Data on crystals of space group P-3m1 that contain germanium: lattice parameter c, volume per atom and Drude plasma energy

Below are the lattice parameter c, volume per atom and Drude plasma energy of 9 crystals of space group P-3m1 that contain germanium. All values come from PBEsol calculations run in VASP.

```
crystal	c (Å)	volume per atom (Å³)	Drude plasma energy (eV)
Ni2Ge3	4.97	14.348	5.687
CuAgGe2	5.26	17.049	7.610
CaSi2Ge2	6.40	20.736	4.544
CaGe2Sn2	6.48	25.416	4.249
LaGe2Sn2	6.49	25.892	5.012
YAl2Ge2	6.55	20.313	4.745
CaAl2Ge2	7.04	21.151	2.022
LaMg2Ge2	7.09	24.458	4.260
SrAl2Ge2	7.37	22.690	1.722
```

The Drude plasma energy is highest for CuAgGe2 (7.610 eV) and lowest for SrAl2Ge2 (1.722 eV). The Drude plasma energy and the lattice parameter c tend to move in opposite directions: a higher Drude plasma energy usually goes with a smaller lattice parameter c. LaGe2Sn2 departs from this pattern relative to CaSi2Ge2. Its Drude plasma energy is higher, 5.012 eV against 4.544 eV, while its lattice parameter c is larger, 6.49 Å against 6.40 Å. Splitting the table gives a mean Drude plasma energy of 2.830 eV for the 3 crystals that contain aluminium and 5.227 eV for all others.